Band gap, density, effective hole mass and effective electron mass for a set of crystals of two elements

Listed here are the band gap, density, effective hole mass and effective electron mass of 9 crystals of two elements. All values were obtained from vdW-DF-C09 calculations run in SIESTA.

```
crystal,band gap (eV),density (g/cm³),hole mass (mₑ),electron mass (mₑ)
MgF2 (rutile),6.8,3.11,3.0,0.522
AlH3 (R-3c),2.3,1.51,1.1,0.314
WSe2 (P6_3/mmc),0.9,9.31,0.8,0.479
Sc2Se3 (R-3m),1.1,4.63,0.7,0.568
WS2 (R3m),0.9,7.88,0.6,0.525
AuI (P4_2/ncm),0.9,8.83,0.5,0.366
BaSe (rock salt),2.2,5.07,0.4,0.358
ZnS (P6_3mc),2.3,4.09,0.4,0.170
InP (zinc blende),0.5,4.66,0.1,0.040
```

Of all entries, MgF2 has the largest band gap, at 6.8 eV, while InP has the smallest band gap, at 0.5 eV. A higher density mostly goes together with a smaller band gap in this table. An exception is found for WSe2 and InP: WSe2 has the higher density of the two (9.31 g/cm³ against 4.66 g/cm³), yet its band gap is larger (0.9 eV against 0.5 eV).